**Maximum atomic spin moment and density of states near the Fermi level: crystals of space group P4mm**

This table holds calculated maximum atomic spin moment and density of states near the Fermi level for 7 crystals of space group P4mm. The method is LDA, and the program is SIESTA 5.4.2. Structure relaxation was done separately, with rev-vdW-DF2.

| crystal | max. spin moment of an atom (μB) | DOS within 0.2 eV of the Fermi level (states/eV per atom) |
|---|---|---|
| Fe2TeSe | 1.707 | 0.9 |
| CoIrSb2O6 | 2.117 | 0.7 |
| Fe2PBr | 2.149 | 0.7 |
| Mn2TeSe | 1.587 | 0.7 |
| CoIrBi2O6 | 1.534 | 0.6 |
| CoIrAs2O6 | 1.127 | 0.6 |
| MnGeO2 | 3.466 | 0.3 |

- Between the density of states near the Fermi level and the maximum atomic spin moment there is no clear pattern here.
- The maximum atomic spin moment ranges from 1.127 μB for CoIrAs2O6 up to 3.466 μB for MnGeO2.
- If we group by whether the crystals contain iridium, the 3 that do average 1.593 μB in maximum atomic spin moment, and the others 2.227 μB.